### Elastic constant C13, band gap and formation energy across crystals of four elements

Table entries give the elastic constant C13, band gap and formation energy for 11 crystals of four elements. These values come from PBEsol calculations carried out in CP2K.

| crystal | C13 (GPa) | band gap (eV) | formation energy (eV/atom) |
|---|---|---|---|
| KLaTi2O6 (P4/mmm) | 125 | 1.75 | -3.143 |
| Ba2TaSnO6 (P4/mmm) | 56 | 0.00 | -2.638 |
| LuTaPb2O6 (R3) | 76 | 1.63 | -2.349 |
| Al2GaInO6 (P-3m1) | 124 | 2.42 | -2.335 |
| Al2GaInS6 (P-3m1) | 44 | 0.85 | -0.768 |
| AlCd2AgSe4 (I-42m) | 49 | 0.59 | -0.565 |
| Cd4TeSe2S (P3m1) | 36 | 0.00 | -0.506 |
| SnPbPCl (R3m) | 32 | 0.00 | -0.453 |
| AlInBiP (R3m) | 27 | 0.00 | -0.068 |
| AlGaIn2Sb4 (P3m1) | 23 | 0.00 | -0.066 |
| GaTlAsP (R3m) | 32 | 0.00 | -0.064 |

The formation energy and the elastic constant C13 tend to move in opposite directions. The tendency does not hold for Al2GaInO6 and Ba2TaSnO6. Of the two, Al2GaInO6 has the higher formation energy, at -2.335 eV/atom compared with -2.638 eV/atom. Its elastic constant C13, however, is higher: 124 GPa compared with 56 GPa. The formation energy hardly separates LuTaPb2O6 (-2.349 eV/atom) from Al2GaInO6 (-2.335 eV/atom). The elastic constant C13 does, with 76 GPa against 124 GPa. The 4 crystals that contain oxygen have a mean elastic constant C13 of 95 GPa. For the others, the mean is 35 GPa. The elastic constant C13 ranges from 23 GPa for AlGaIn2Sb4 to 125 GPa for KLaTi2O6. Band gaps calculated with PBEsol are usually smaller than measured ones.